### Calculated minimum direct gap and mean nearest-neighbour distance for crystals that contain scandium

Below are minimum direct gap and mean nearest-neighbour distance of 9 crystals that contain scandium. All values were calculated with r2SCAN using VASP 6.6.1.

```
crystal,structure,minimum direct gap (eV),mean nearest-neighbour distance (Å)
Ba4Y2ScGaSe10,Cm,1.5,2.780
YScIn2N4,Cm,1.7,2.296
LuY2ScO6,I-42m,2.3,2.196
Lu2YScO6,R3,4.7,2.152
Sc2AlInN4,P3m1,2.1,2.027
Sc2GaInO6,R3,3.9,2.023
LuYScAlO6,R3,5.0,2.018
ScAlCO,R-3m,1.5,1.990
YScB2N4,Cm,1.0,1.661
```

Sorting by mean nearest-neighbour distance gives no recognizable pattern in minimum direct gap. Ba4Y2ScGaSe10 has the largest mean nearest-neighbour distance in the table, 2.780 Å, and YScB2N4 the smallest, 1.661 Å.